## Computed elastic constant C33 and elastic constant C11 across crystals that contain caesium

For 15 crystals that contain caesium, the elastic constant C33 and elastic constant C11 were calculated with SevenNet-0 using SevenNet 0.13.0, and the results are given below. Unlike the other columns, the mean atomic mass comes directly from the formula, not from the calculations.

| crystal | structure | mean atomic mass (u) | C33 (GPa) | C11 (GPa) |
|---|---|---|---|---|
| CsLaSn2O6 | P4/mmm | 61 | 248.1 | 231.90 |
| CsLaGe2O6 | P4/mmm | 51 | 243.2 | 222.31 |
| Cs2Ga2SO3 | R-3m | 61 | 81.5 | 120.20 |
| CsRb3H2Br2 | I4/mmm | 69 | 59.5 | 39.32 |
| Cs2BaV4O12 | P4/mmm | 42 | 53.2 | 64.57 |
| Cs2TiPCl | P-6m2 | 76 | 49.4 | 32.00 |
| CsNaF2 | R-3m | 48 | 46.9 | 37.69 |
| Cs2HgPbBr6 | P4/mmm | 115 | 41.0 | 39.35 |
| Cs2Sr2BrCl5 | I4/mmm | 70 | 40.3 | 34.16 |
| CsNaPb2F6 | R3 | 68 | 35.5 | 43.30 |
| CsRb3I2Br2 | I4/mmm | 100 | 25.0 | 24.88 |
| CsKNClO8 | I-4m2 | 29 | 19.6 | 34.39 |
| Cs2IBr | P4/mmm | 118 | 19.3 | 8.03 |
| Cs3MgBr5 | I4/mcm | 91 | 14.4 | 10.73 |
| CsInPb2F6 | R3 | 78 | 14.0 | 33.98 |

The elastic constant C11 generally follows the elastic constant C33: a higher elastic constant C33 mostly comes with a higher elastic constant C11. The tendency does not hold for Cs2TiPCl and CsNaPb2F6. With 49.4 GPa against 35.5 GPa, Cs2TiPCl leads in elastic constant C33, while its elastic constant C11 of 32.00 GPa is lower than the 43.30 GPa of CsNaPb2F6. A mean elastic constant C33 of 129.1 GPa holds for the 5 crystals that contain oxygen, and a mean of 34.5 GPa for all others.